**Surface energy, ionisation energy and electron affinity across films with (001) faces**

What follows are the calculated surface energy, ionisation energy and electron affinity of 9 films with (001) faces. The method was PBEsol, and the program was Quantum ESPRESSO.

```
crystal	crystal structure	film	surface energy (J/m²)	ionisation energy (eV)	electron affinity (eV)
NaH(001)	rock salt	16.8 Å	0.233	4.2	0.90
AlN(001)	rock salt	18.2 Å	1.583	4.8	1.37
ScInO3(001)	C2/m	6.6 Å	0.752	6.5	3.82
ScInN2(001)	I4_1/amd	4.5 Å	1.085	3.9	3.83
ZnO(001)	rock salt	12.8 Å	0.754	5.2	4.36
TiO2(001)	Pbcn	7.3 Å	1.329	6.7	4.48
YVO4(001)	I4_1/a	11.1 Å	0.768	7.3	4.51
GeSnO4(001)	P2_1/c	10.2 Å	1.456	7.3	6.28
PbO2(001)	rutile	6.8 Å	1.199	6.8	6.74
```

As a rule, the ionisation energy is higher where the electron affinity is larger. Compare ScInN2(001) with AlN(001). The electron affinity is 3.83 eV for ScInN2(001) and 1.37 eV for AlN(001). The ionisation energy is 3.9 eV for ScInN2(001) and 4.8 eV for AlN(001). So ScInN2(001) has the larger electron affinity but the lower ionisation energy. The mean ionisation energy comes to 6.6 eV for the 6 crystals that contain oxygen. It comes to 4.3 eV for all the others.